Crystals of space group P4/mmm: calculated density of states near the Fermi level and mean nearest-neighbour distance

This table collects calculated density of states near the Fermi level and mean nearest-neighbour distance for 10 crystals of space group P4/mmm, obtained with PBE in the unnamed code.

```
crystal    DOS within 0.2 eV of the Fermi level (states/eV per atom)  mean nearest-neighbour distance (Å)
Zn2Fe6BN                                                        0.90                               2.0326
V2MnFe                                                          0.90                               2.4837
KGdRu2S6                                                        0.92                               2.4914
NbCoSi2                                                         0.69                               2.6152
Na4Cd2CS2                                                       0.40                               2.6335
Ta2MnFe                                                         0.65                               2.6503
Nb2MnFe                                                         0.79                               2.6525
Al2Mo                                                           0.50                               2.6668
ZnPd                                                            0.22                               2.6709
ZrZn2Ge                                                         0.35                               2.8122
```

The highest density of states near the Fermi level in the table belongs to KGdRu2S6 (0.92 states/eV per atom), the lowest to ZnPd (0.22 states/eV per atom). Most crystals with a higher density of states near the Fermi level show a smaller mean nearest-neighbour distance, although the pattern is not strict. The tendency does not hold for Nb2MnFe and Na4Cd2CS2. With 0.79 states/eV per atom against 0.40 states/eV per atom, Nb2MnFe leads in density of states near the Fermi level, while its mean nearest-neighbour distance of 2.6525 Å is larger than the 2.6335 Å of Na4Cd2CS2. The 4 crystals that contain iron have a mean density of states near the Fermi level of 0.81 states/eV per atom, the others a mean of 0.51 states/eV per atom.